Using the unnamed code with PBE+D3(BJ), I obtained substitution energy and distance to the site's neighbours for 7 arsenic-doped crystals. These are listed in the table.

\begin{tabular}{lrrrr}
\hline
crystal & crystal structure & defect & substitution energy (eV) & mean distance to neighbours (Å) \\
\hline
Sb2Se3 & Pnma & As-doped, cell of 40 atoms & 1.2 & 2.68 \\
HfSeS & P-3m1 & As-doped, cell of 48 atoms & 2.0 & 2.66 \\
TaMoSe4 & P-6m2 & As-doped, cell of 24 atoms & 1.2 & 2.58 \\
WSeS & C2/m & As-doped, cell of 24 atoms & 2.2 & 2.53 \\
NbMoS4 & Cm & As-doped, cell of 36 atoms & 1.9 & 2.59 \\
NbWMo2S8 & Pm & As-doped, cell of 36 atoms & 1.9 & 2.54 \\
Hf2Se3S & P3m1 & As-doped, cell of 24 atoms & 2.6 & 2.65 \\
\hline
\end{tabular}

I find the largest distance to the site's neighbours for As-doped Sb2Se3 (2.68 Å) and the smallest for As-doped WSeS (2.53 Å). In this table, knowing the substitution energy of a crystal tells me little about its distance to the site's neighbours. The 3 crystals that contain molybdenum have a mean distance to the site's neighbours of 2.57 Å. The others have a mean of 2.63 Å.

Defect energies are for neutral defects, with atoms exchanged with the pure elements.